Formation energy, volume per atom and density of crystals that contain selenium

Calculations with PBE+D3(BJ) in the unnamed plane-wave code provided the formation energy, volume per atom and density of the 12 crystals that contain selenium in the table. Unlike the other columns, the mean atomic mass was derived from the formula.

| crystal | structure | mean atomic mass (u) | formation energy (eV/atom) | volume per atom (Å³) | density (g/cm³) |
|---|---|---|---|---|---|
| Zr2Te3Se | P3m1 | 107 | -0.8747 | 28.1 | 6.34 |
| Al4Ga2Tl6Se9S3 | Cm | 95 | -0.3654 | 26.9 | 5.87 |
| Sb4Se3S3 | P2/m | 82 | -0.2950 | 25.7 | 5.30 |
| ZrSeS | C2/m | 67 | -1.5110 | 23.2 | 4.83 |
| NbPt3Se7S | Pm | 105 | -0.4376 | 20.4 | 8.57 |
| Ta2Se3S | P3m1 | 105 | -0.9062 | 20.3 | 8.58 |
| PdPtSe4 | P2/m | 103 | -0.3401 | 19.5 | 8.74 |
| TiNbW2Se4S4 | P-6m2 | 79 | -0.9010 | 19.1 | 6.89 |
| Pt3Se4S2 | P3m1 | 107 | -0.4011 | 18.9 | 9.44 |
| PtSeS | Cm | 102 | -0.4164 | 18.7 | 9.08 |
| ReMoSe2S2 | Cm | 84 | -0.5656 | 18.2 | 7.65 |
| FeSe2 | Pa-3 | 71 | -0.4320 | 15.5 | 7.61 |

In this set of crystals, the formation energy does not follow the density in any clear way. The density is almost equal for Ta2Se3S and PdPtSe4, at 8.58 g/cm³ and 8.74 g/cm³. The formation energy, in contrast, is -0.9062 eV/atom for Ta2Se3S and -0.3401 eV/atom for PdPtSe4. Calculations of this kind do not establish whether all of these crystals can be synthesized. Some of them exist only as computed structures.